Calculated values of Young's modulus and product of resistivity and mean free path are given below for 10 crystals with the Heusler structure. All were obtained with PBEsol in the unnamed code.

| crystal | Young's modulus (GPa) | resistivity × mean free path (×10⁻¹⁶ Ω m²) |
|---|---|---|
| Al2CoCu | 184.5 | 7.9 |
| AlGaNi2 | 165.1 | 7.2 |
| TaCuRu2 | 218.1 | 6.4 |
| YInCu2 | 112.6 | 14.2 |
| TiTaCu2 | 81.4 | 10.5 |
| Al2NiRu | 240.8 | 12.9 |
| AlGaCo2 | 249.8 | 15.2 |
| Al2CoAu | 89.1 | 8.1 |
| Ga2CoCu | 111.4 | 7.7 |
| Al2CoAg | 126.2 | 8.4 |

A clear connection between the product of resistivity and mean free path and the Young's modulus is not apparent in these data. At the ends of the range of the Young's modulus stand AlGaCo2 (249.8 GPa) and TiTaCu2 (81.4 GPa). With one element moved down its group and the rest kept, the Young's modulus drops step by step (Al2CoCu 184.5 GPa, Al2CoAg 126.2 GPa, Al2CoAu 89.1 GPa).